Crystals of space group I-42m that contain selenium: lattice parameter c and density of states near the Fermi level

Below are 6 crystals of space group I-42m that contain selenium. For each, the table gives lattice parameter c and density of states near the Fermi level as calculated with PBEsol in Quantum ESPRESSO 7.5.

```
crystal       c (Å)  DOS within 0.2 eV of the Fermi level (states/eV per atom)
Cu3AsSe4    10.9634                                                       0.33
HfCoCu2Se4  11.0890                                                       0.39
Cu3SbSe4    11.1744                                                       0.33
TiCoCu2Se4  10.8893                                                       0.54
CoCu2PbSe4  10.8662                                                       0.65
CoCu2SnSe4  11.0065                                                       0.54
```

The density of states near the Fermi level mostly runs against the lattice parameter c. A larger lattice parameter c tends to mean a lower density of states near the Fermi level. Compare HfCoCu2Se4 with Cu3AsSe4. HfCoCu2Se4 has the larger lattice parameter c (11.0890 Å against 10.9634 Å), but its density of states near the Fermi level is higher (0.39 states/eV per atom against 0.33 states/eV per atom).